**Computed work function and surface energy for a set of films that contain ruthenium**

The table lists the work function and surface energy of 8 films that contain ruthenium, calculated with PBE in SIESTA.

```
crystal         crystal structure    film  work function (eV)  surface energy (J/m²)
NiRu(11-20)                  R-3m   5.2 Å                4.28                  2.734
RuMo(11-20)               WC type   8.3 Å                3.77                  2.725
FeRu(110)               CsCl type   4.2 Å                4.47                  2.412
Ru2SiGe(001)                 P2_1  14.5 Å                4.38                  2.138
Al4CoRu(11-20)               R-3m   8.1 Å                4.19                  1.566
Al3Ru2(001)                I4/mmm  14.4 Å                3.10                  1.449
In3Ru(001)               P4_2/mnm   7.4 Å                3.91                  1.296
NiRuGe2(110)               P4/mmm   6.4 Å                4.42                  0.859
```

The largest work function in the table is found for FeRu(110) (4.47 eV), the smallest for Al3Ru2(001) (3.10 eV). In this table, the surface energy does not follow the work function in any clear way. Ru2SiGe(001) and NiRuGe2(110) have nearly the same work function (4.38 eV and 4.42 eV), but clearly different values of the surface energy (2.138 J/m² and 0.859 J/m²).